The calculations used SevenNet-0 in SevenNet and cover 11 crystals of three elements. For each, the table gives the formation energy, shear modulus, volume per atom and bulk modulus.

| crystal | structure | formation energy (eV/atom) | shear modulus (GPa) | volume per atom (Å³) | bulk modulus (GPa) |
|---|---|---|---|---|---|
| Ge4Sn3Pb | Amm2 | 0.09 | 10 | 31.0 | 41.53 |
| AlAuSe2 | P6_3/mmc | -0.56 | 18 | 24.0 | 58.50 |
| Al6AsP5 | P3m1 | -0.62 | 33 | 21.3 | 83.64 |
| Zr2TeN | P4/mmm | -0.33 | 60 | 19.2 | 142.97 |
| HfTi3Mn4 | Fmmm | -0.28 | 35 | 14.1 | 173.94 |
| NbNF | Pmn2_1 | -1.66 | 46 | 13.3 | 128.58 |
| YGaN2 | P4/mmm | -0.82 | 98 | 12.7 | 196.79 |
| GaCo3Cu4 | P3m1 | 0.08 | 34 | 12.1 | 140.49 |
| Fe2Ni5Ir | I4/mmm | -0.01 | 50 | 11.5 | 166.08 |
| MgAl2O4 | spinel | -3.01 | 88 | 9.7 | 176.47 |
| CrMo2B12 | Immm | -0.24 | 111 | 8.3 | 247.34 |

On the whole, the bulk modulus and the shear modulus rise together, with a higher bulk modulus mostly matching a higher shear modulus. A departure from this pattern appears for HfTi3Mn4 and Zr2TeN. The bulk modulus is higher for HfTi3Mn4 (173.94 GPa) than for Zr2TeN (142.97 GPa), yet the shear modulus is lower for HfTi3Mn4 (35 GPa) than for Zr2TeN (60 GPa). The highest bulk modulus in the table belongs to CrMo2B12, at 247.34 GPa, and the lowest bulk modulus to Ge4Sn3Pb, at 41.53 GPa. A similar bulk modulus does not guarantee a similar shear modulus. HfTi3Mn4 and MgAl2O4 have a bulk modulus of 173.94 GPa and 176.47 GPa but a shear modulus of 35 GPa and 88 GPa.